# Table of electron affinity, minimum direct gap and ionisation energy for films that contain nitrogen

The table lists the electron affinity, minimum direct gap and ionisation energy of 10 films that contain nitrogen, calculated with AM05 in SIESTA 5.4.2. The structures had been relaxed with PBEsol before these calculations.

| crystal | crystal structure | film | electron affinity (eV) | minimum direct gap (eV) | ionisation energy (eV) |
|---|---|---|---|---|---|
| YScN2(110) | P4/mmm | 4.7 Å | 2.2 | 0.2 | 2.46 |
| In2AsN(11-20) | P3m1 | 5.8 Å | 4.4 | 0.7 | 4.80 |
| Al2GaP2N(100) | Imm2 | 7.2 Å | 4.4 | 0.7 | 5.05 |
| MgGeN2(100) | Pna2_1 | 13.7 Å | 3.1 | 1.5 | 4.60 |
| Si3N4(0001) | P6_3/m | 7.3 Å | 3.9 | 1.8 | 5.65 |
| TaNO(001) | P2_1/c | 5.1 Å | 4.7 | 1.9 | 6.64 |
| ScInN2(11-20) | P3m1 | 3.5 Å | 2.5 | 1.9 | 4.25 |
| AlGaB2N4(11-20) | P3m1 | 5.7 Å | 2.9 | 2.2 | 5.04 |
| ZnSiN2(100) | Pna2_1 | 5.2 Å | 3.1 | 2.7 | 5.52 |
| HfNF(110) | half-Heusler | 12.7 Å | 1.5 | 3.5 | 4.80 |

The largest electron affinity in the table belongs to TaNO(001) (4.7 eV), the smallest electron affinity to HfNF(110) (1.5 eV). In most cases, the larger the electron affinity, the higher the ionisation energy. Exceptions exist. One is In2AsN(11-20), whose electron affinity of 4.4 eV is larger than the 3.1 eV of ZnSiN2(100), while its ionisation energy of 4.80 eV is lower than the 5.52 eV of ZnSiN2(100).